We calculate minimum direct gap, density and mean nearest-neighbour distance for 8 crystals of two elements with OFR2, running VASP, and list the results below. The mean atomic mass is not a calculated result. It follows directly from the formula.

```
crystal              mean atomic mass (u)  minimum direct gap (eV)  density (g/cm³)  mean nearest-neighbour distance (Å)
Li2O (antifluorite)                    10                    5.711            2.088                               1.9761
BP (R-3m)                              21                    2.534            2.951                               1.8682
BAs (R-3m)                             43                    2.112            5.115                               1.9137
La2O3 (P-3m1)                          65                    3.956            6.770                               2.4180
La2S3 (P-3m1)                          75                    2.355            4.806                               2.8518
CdSe (P4_2/mnm)                        96                    0.917            5.346                               2.6124
GeTe (R3m)                            100                    0.585            6.300                               2.8098
La2Se3 (P-3m1)                        103                    1.940            5.877                               2.9682
```

The mean atomic mass and the mean nearest-neighbour distance tend to rise together here: a higher mean atomic mass usually comes with a larger mean nearest-neighbour distance. Compare BP with Li2O: the mean atomic mass of BP is higher (21 u against 10 u), and still its mean nearest-neighbour distance is smaller, at 1.8682 Å against 1.9761 Å. The mean nearest-neighbour distance spans from 1.8682 Å for BP to 2.9682 Å for La2Se3.